G0W0@PBE calculations in ABINIT gave the band gaps listed here for 16 crystals that contain oxygen. All crystal structures had been relaxed with another method, PBEsol, before these runs. Mean atomic mass is fixed by the formula and is not a result of the calculations.

| crystal | structure | band gap (eV) | mean atomic mass (u) |
|---|---|---|---|
| CuAgO | Cmme | 0.8 | 62 |
| KCuH2O2 | Pm | 1.8 | 23 |
| ZrGeO4 | P-4m2 | 2.0 | 38 |
| MgZn2O3 | P3m1 | 2.6 | 34 |
| ScGaO3 | cubic perovskite | 2.7 | 33 |
| HfTiO4 | P4/mmm | 2.7 | 48 |
| NbInO4 | P-4m2 | 3.0 | 45 |
| LaTaO4 | P-4m2 | 3.3 | 64 |
| NaNbO3 | Amm2 | 3.4 | 33 |
| PbTiO3 | Amm2 | 3.4 | 61 |
| SrTiO3 | Amm2 | 3.4 | 37 |
| ZrTiO4 | P-4m2 | 3.9 | 34 |
| LiNbO3 | Amm2 | 4.0 | 30 |
| HfO2 | fluorite | 5.5 | 70 |
| SrHfO3 | cubic perovskite | 5.5 | 63 |
| BPO4 | I-4 | 10.3 | 18 |

- In this table, mean atomic mass and band gap show no clear relation.
- At 10.3 eV, the band gap of BPO4 is the largest in the table. At 0.8 eV, that of CuAgO is the smallest.
- Compare CuAgO and SrHfO3: nearly equal mean atomic mass (62 u, 63 u), clearly different band gap (0.8 eV, 5.5 eV).